# Calculated density of states near the Fermi level, band gap and formation energy for a set of crystals of space group Pm

Here are the calculated density of states near the Fermi level, band gap and formation energy for 12 crystals of space group Pm, obtained with vdW-DF-C09 in SIESTA. The mean atomic masses are taken from the formulas and were not calculated.

```
crystal     mean atomic mass (u)  DOS within 0.2 eV of the Fermi level (states/eV per atom)  band gap (eV)  formation energy (eV/atom)
LuVS6                       52.3                                                      0.286            0.0                       −1.12
PtIr2RuSi4                  99.1                                                      0.339            0.0                       −0.65
CoPtIr2Si4                  93.8                                                      0.247            0.0                       −0.64
NiPtIr2Si4                  93.8                                                      0.244            0.0                       −0.64
CoNiPt2Ge4                  99.8                                                      0.371            0.0                       −0.34
GaInAg7Au                  113.7                                                      0.266            0.0                        0.00
GaIn3SbN3                   72.2                                                      0.208            0.0                        0.04
FeMoPbP                     97.5                                                      0.540            0.0                        0.05
InAg7AuSn                  118.6                                                      0.300            0.0                        0.06
FeMoBiP                     97.9                                                      0.888            0.0                        0.06
InAg7AuBi                  127.6                                                      0.280            0.0                        0.06
InAg7AuPb                  127.4                                                      0.295            0.0                        0.10
```

- The formation energy ranges from −1.12 eV/atom for LuVS6 to 0.10 eV/atom for InAg7AuPb.
- There is a tendency for the mean atomic mass to be higher in crystals whose formation energy is higher.
- GaIn3SbN3 and PtIr2RuSi4 go against this. The formation energy of GaIn3SbN3 is higher (0.04 eV/atom against −0.65 eV/atom), but its mean atomic mass is lower (72.2 u against 99.1 u).
- For the 3 crystals that contain silicon, the formation energy averages −0.64 eV/atom. The remaining crystals average −0.12 eV/atom.